# Results for sheets that contain tellurium: mean nearest-neighbour distance and band gap

I ran optB88-vdW calculations in VASP 6.6.1 for 7 sheets that contain tellurium, and the table gives their mean nearest-neighbour distance and band gap.

<table>
<tr><th>crystal</th><th>form</th><th>mean nearest-neighbour distance (Å)</th><th>band gap (eV)</th></tr>
<tr><td>GeBiSbTe4</td><td>single layer</td><td>3.018</td><td>0.36</td></tr>
<tr><td>SnBiSbTe4</td><td>single layer</td><td>3.109</td><td>0.73</td></tr>
<tr><td>WTeSe</td><td>turned 180°, Te over a hollow</td><td>2.629</td><td>0.76</td></tr>
<tr><td>Sb2Te2Se</td><td>single layer</td><td>2.984</td><td>0.83</td></tr>
<tr><td>Sc2Te2Se</td><td>single layer</td><td>2.795</td><td>0.74</td></tr>
<tr><td>GeSb2Te4</td><td>single layer</td><td>2.999</td><td>0.36</td></tr>
<tr><td>Bi2Te2Se</td><td>single layer</td><td>3.046</td><td>1.04</td></tr>
</table>

A pair with almost equal mean nearest-neighbour distance is Sb2Te2Se and GeSb2Te4, at 2.984 Å and 2.999 Å. Their band gap differs clearly, at 0.83 eV and 0.36 eV. In this table, the mean nearest-neighbour distance and the band gap show no clear relation.